This table lists the density and volume per atom of 8 crystals of two elements, which I calculated with PBE in the unnamed plane-wave code. The mean atomic mass follows from the chemical formula alone, so it is not a computed result.

\begin{tabular}{lrrr}
\hline
crystal & density (g/cm³) & mean atomic mass (u) & volume per atom (Å³) \\
\hline
Si5N (Cm) & 2.56 & 25.74 & 16.71 \\
InB3 (I4/mmm) & 5.23 & 36.81 & 11.69 \\
GeS3 (Cu3Au type) & 3.98 & 42.20 & 17.63 \\
YF (wurtzite) & 4.33 & 53.95 & 20.71 \\
Y4N (Pm-3m) & 4.97 & 73.93 & 24.68 \\
InSe2 (cubic Laves) & 5.94 & 90.92 & 25.42 \\
TlSe2 (R3m) & 7.64 & 120.77 & 26.25 \\
HgSb2 (cubic Laves) & 8.29 & 148.04 & 29.64 \\
\hline
\end{tabular}

Most crystals with a higher mean atomic mass also come out with a larger volume per atom. This does not hold for InB3 and Si5N: InB3 has the higher mean atomic mass of the two, 36.81 u against 25.74 u, and still the smaller volume per atom, 11.69 Å³ against 16.71 Å³. Of all the crystals here, HgSb2 has the largest volume per atom (29.64 Å³) and InB3 the smallest volume per atom (11.69 Å³).